For 13 crystals of space group P4/mmm, the density, formation energy and mean nearest-neighbour distance were calculated in UPET 0.3.1 at the PET-OMat-S level and are listed below.

\begin{tabular}{lrrr}
\hline
crystal & density (g/cm³) & formation energy (eV/atom) & mean nearest-neighbour distance (Å) \\
\hline
Zn2AlPt3 & 14.0 & -0.7250 & 2.6612 \\
NiHg & 13.8 & 0.2306 & 2.7278 \\
TiTa4Mo5 & 12.5 & -0.1475 & 2.7841 \\
AuSn & 11.7 & -0.0776 & 3.0793 \\
Ta3Al5 & 8.5 & -0.2149 & 2.7748 \\
Zr2Fe4SnC & 8.3 & 0.3928 & 2.5528 \\
Zn2AlNi3 & 7.7 & -0.3886 & 2.4931 \\
La2ZnAg & 6.9 & -0.3059 & 3.2629 \\
NbV3N4 & 6.6 & -0.9717 & 2.0485 \\
ZnGa2 & 6.2 & 0.0363 & 2.6344 \\
Al3NiCu2 & 5.8 & -0.3525 & 2.5350 \\
Ba2AlAsSe6 & 5.2 & -0.8747 & 2.7683 \\
Li3Au & 4.7 & -0.0137 & 2.5632 \\
\hline
\end{tabular}

Across these crystals, formation energy shows no clear dependence on mean nearest-neighbour distance. The highest formation energy in the table belongs to Zr2Fe4SnC (0.3928 eV/atom), the lowest to NbV3N4 (-0.9717 eV/atom).